# Mean nearest-neighbour distance and formation energy of crystals that contain arsenic

The mean nearest-neighbour distance and formation energy given here for 13 crystals that contain arsenic are results of PBEsol+D3 calculations carried out with SIESTA 5.4.2.

| crystal | structure | mean nearest-neighbour distance (Å) | formation energy (eV/atom) |
|---|---|---|---|
| Al3As2P | I-4m2 | 2.420 | −0.4809 |
| Al4Sb3As | I-42m | 2.555 | −0.1861 |
| AlGa4As4P | Cm | 2.418 | −0.3615 |
| Ga6AsP4N | P1 | 2.194 | −0.3676 |
| In2AsP | P-4m2 | 2.572 | −0.1887 |
| BaLi2MgAsPO8 | P3 | 1.798 | −2.4592 |
| Al4SbAsP2 | R3m | 2.418 | −0.3746 |
| GaAlAs2 | Cm | 2.455 | −0.3790 |
| Ga4Sb3As | I-42m | 2.544 | −0.1673 |
| GaAl3As4 | Cm | 2.457 | −0.4105 |
| AlIn4SbAs2P2 | C2 | 2.511 | −0.2243 |
| BaLi2MgAs2O8 | P-3 | 1.860 | −2.1423 |
| Al2In4SbAs3P2 | P1 | 2.487 | −0.2533 |

A mean nearest-neighbour distance of 2.572 Å is calculated for In2AsP, the largest value in the table. The smallest, 1.798 Å, belongs to BaLi2MgAsPO8. Where the formation energy is higher, the mean nearest-neighbour distance is usually larger too. An exception is AlGa4As4P: its formation energy is higher than that of GaAl3As4 (−0.3615 eV/atom against −0.4105 eV/atom), yet its mean nearest-neighbour distance is smaller (2.418 Å against 2.457 Å).